### Change in volume per atom and maximum gap near the Fermi level of point defects in crystals that contain yttrium: calculated values

For 15 point defects in crystals that contain yttrium, the change in volume per atom and maximum gap near the Fermi level were computed at the HSE06 level with the unnamed plane-wave code. The values are given in the table.

```
crystal    crystal structure                      defect  change in volume (%)  max. gap near the Fermi level (eV)
BaY2O4                spinel  Ca-doped, cell of 56 atoms                  −1.3                                 4.9
Y2ZnNiO6                 R-3  Cd-doped, cell of 40 atoms                   3.6                                 2.4
YP5                   P2_1/m  Hf-doped, cell of 36 atoms                  −2.6                                 0.6
Y2C3N6                  C2/m                    8.33% As                  25.3                                 3.0
YAl3B4O12                R32  In-doped, cell of 40 atoms                   5.2                                 6.3
YN                 rock salt  As-doped, cell of 54 atoms                   2.4                                 0.8
YTaO4                   P2/c  Sc-doped, cell of 24 atoms                   0.5                                 5.9
SrYCuSe3                Cmcm                    16.7% Pd                  −0.1                                 1.7
YAlO3                   Pnma                     4.17% P                   4.5                                 3.4
YVO4                  I4_1/a  Ta-doped, cell of 24 atoms                   1.7                                 4.6
Y2O3                    Ia-3   H-doped, cell of 40 atoms                   0.2                                 4.1
BaYCuS3                 Cmcm  Zn-doped, cell of 36 atoms                   0.5                                 2.1
Y2Si2O7               P2_1/m  Se-doped, cell of 44 atoms                   3.0                                 5.9
YGaO3                   Pnma   P-doped, cell of 40 atoms                   4.2                                 2.0
Y3TaO7                  Cmcm  Hf-doped, cell of 44 atoms                  −1.4                                 3.3
```

The change in volume per atom ranged from −2.6 % for Hf-doped YP5 to 25.3 % for Y2C3N6 with 8.33% As. No clear relation between the change in volume per atom and the maximum gap near the Fermi level was found in this table.